Calculated Debye temperature, bulk modulus and Poisson's ratio for crystals of space group R-3m

We calculated the Debye temperature, bulk modulus and Poisson's ratio of 10 crystals of space group R-3m with EAM, using LAMMPS, and collect the values below.

```json
[
  {"crystal": "Pt", "elastic Debye temperature (K)": 169.4, "bulk modulus (GPa)": 278, "Poisson's ratio": 0.443},
  {"crystal": "TiW4", "elastic Debye temperature (K)": 368.1, "bulk modulus (GPa)": 239, "Poisson's ratio": 0.275},
  {"crystal": "FeMo3", "elastic Debye temperature (K)": 447.1, "bulk modulus (GPa)": 208, "Poisson's ratio": 0.282},
  {"crystal": "Ag5Pt3", "elastic Debye temperature (K)": 250.0, "bulk modulus (GPa)": 172, "Poisson's ratio": 0.362},
  {"crystal": "FeCo2Ni", "elastic Debye temperature (K)": 384.6, "bulk modulus (GPa)": 164, "Poisson's ratio": 0.344},
  {"crystal": "Fe2NiPt", "elastic Debye temperature (K)": 269.4, "bulk modulus (GPa)": 159, "Poisson's ratio": 0.377},
  {"crystal": "CoNi2Cu2", "elastic Debye temperature (K)": 412.3, "bulk modulus (GPa)": 146, "Poisson's ratio": 0.295},
  {"crystal": "Cu4Pt", "elastic Debye temperature (K)": 266.3, "bulk modulus (GPa)": 138, "Poisson's ratio": 0.365},
  {"crystal": "Ag4Pt", "elastic Debye temperature (K)": 229.1, "bulk modulus (GPa)": 122, "Poisson's ratio": 0.358},
  {"crystal": "CuAg", "elastic Debye temperature (K)": 258.4, "bulk modulus (GPa)": 114, "Poisson's ratio": 0.364}
]
```

Across the table, the Poisson's ratio and the bulk modulus vary without a clear connection. Averaged over the 3 crystals that contain copper, the bulk modulus is 133 GPa. The remaining crystals average 192 GPa. At the top of the bulk modulus range stands Pt with 278 GPa. At the bottom stands CuAg with 114 GPa.